### Crystals of four elements: band gap, volume per atom and minimum optical phonon frequency

In this exercise we look at 6 crystals of four elements. Their band gap, volume per atom and minimum optical phonon frequency were calculated with N12, using VASP, and are listed in the table.

```
crystal             band gap (eV)  volume per atom (Å³)  min. optical phonon at Γ (cm⁻¹)
AlCd2AuSe4 (I-42m)          0.312                 26.13                             14.8
KIn3P2Te2 (P-4m2)           0.280                 32.81                             18.3
AlCd2AgSe4 (I-42m)          0.885                 26.30                             36.6
InNiCuPd (Pmmm)             0.000                 14.10                             96.1
Mg2ZnCdO4 (R-3m)            2.049                 10.15                             97.1
CuBC4N4 (P-43m)             3.452                 15.54                            101.5
```

On the whole, the minimum optical phonon frequency is lower where the volume per atom is larger. The tendency does not hold for KIn3P2Te2 and AlCd2AuSe4: KIn3P2Te2 has the larger volume per atom, 32.81 Å³ against 26.13 Å³, but a higher minimum optical phonon frequency, 18.3 cm⁻¹ against 14.8 cm⁻¹. CuBC4N4 has the highest minimum optical phonon frequency in the table, 101.5 cm⁻¹, and AlCd2AuSe4 the lowest, 14.8 cm⁻¹.